**Crystals with the fluorite structure compared by Drude plasma energy, product of resistivity and mean free path and lattice parameter a**

We calculate the Drude plasma energy, product of resistivity and mean free path and lattice parameter a of 9 crystals with the fluorite structure with r2SCAN, using the unnamed code, and collect the results in the table below.

```
crystal  Drude plasma energy (eV)  resistivity × mean free path (×10⁻¹⁶ Ω m²)  a (Å)
CaSi2                        6.17                                       12.91  6.614
TiH2                         2.95                                       10.85  4.405
ZrCl2                        2.48                                       10.98  6.328
ScH2                         4.85                                       12.64  4.763
VH2                          5.15                                        7.08  4.187
AuSn2                        7.79                                        8.97  6.723
GaIn2                        8.62                                        8.62  6.729
LaN2                         5.33                                        6.62  5.837
AgSn2                        8.36                                        9.01  6.733
```

A higher Drude plasma energy largely goes together with a larger lattice parameter a, though not for every pair of crystals. Compared with ZrCl2, VH2 has a higher Drude plasma energy (5.15 eV against 2.48 eV) but a smaller lattice parameter a (4.187 Å against 6.328 Å), contrary to the trend.

Of all crystals listed, AgSn2 shows the largest lattice parameter a, at 6.733 Å, while VH2 shows the smallest, at 4.187 Å. Crystals that contain hydrogen, 3 in number, reach a mean lattice parameter a of 4.452 Å, while the others reach 6.494 Å.